Maximum atomic spin moment and maximum gap near the Fermi level in point defects in crystals that contain oxygen

The following table contains the maximum atomic spin moment and maximum gap near the Fermi level of 14 point defects in crystals that contain oxygen. None of the values are measured. They were obtained from calculations with WC in SIESTA. All structures had first been relaxed using r2SCAN, and these calculations start from the relaxed geometries.

```
crystal     crystal structure                                      defect  max. spin moment of an atom (μB)  max. gap near the Fermi level (eV)
TiNiO3                    R-3                                    12.5% Fe                              3.75                                0.77
Cd2GeSn2O8               C2/m                   V-doped, cell of 26 atoms                              0.91                                0.99
PbTiO3                   P4mm                  Rh-doped, cell of 40 atoms                              0.72                                1.38
ScTaO4                   P2_1                                     6.25% N                              0.65                                2.15
MgTiO3                    R-3                                     16.7% P                              0.61                                0.82
MgZn2CdO4                  Pm                                     6.25% N                              0.57                                0.36
ZnGa2O4                spinel                Zn vacancy, cell of 27 atoms                              0.47                                2.25
GeO2                     Pbcn                   B-doped, cell of 24 atoms                              0.47                                1.53
YScTa2O8                   P2                                     6.25% F                              0.44                                3.84
YTaO4                    C2/c                  Ba-doped, cell of 24 atoms                              0.42                                3.45
YAlO3                     R32                  Hf-doped, cell of 40 atoms                              0.41                                3.67
LaYAl2O6                 Imm2                 Y vacancy, cell of 39 atoms                              0.37                                4.09
Mg7ZnO8                  Cmmm  Mg vacancy (site 3 of 4), cell of 63 atoms                              0.23                                3.68
Si3SnO8                  Immm                  Bi-doped, cell of 48 atoms                              0.22                                1.66
```

Among the crystals in the table, TiNiO3 with 12.5% Fe has the largest maximum atomic spin moment, at 3.75 μB, and Bi-doped Si3SnO8 the smallest, at 0.22 μB. As a rule, though not without exceptions, the crystals whose maximum atomic spin moment is larger are those whose maximum gap near the Fermi level is smaller.

Not every pair follows this rule. With 0.44 μB against 0.22 μB, YScTa2O8 with 6.25% F has a larger maximum atomic spin moment than Bi-doped Si3SnO8, but its maximum gap near the Fermi level is larger: 3.84 eV compared with 1.66 eV. Grouping the table shows a difference in maximum atomic spin moment: a mean of 1.69 μB for the 3 crystals that contain titanium, and 0.47 μB for the rest.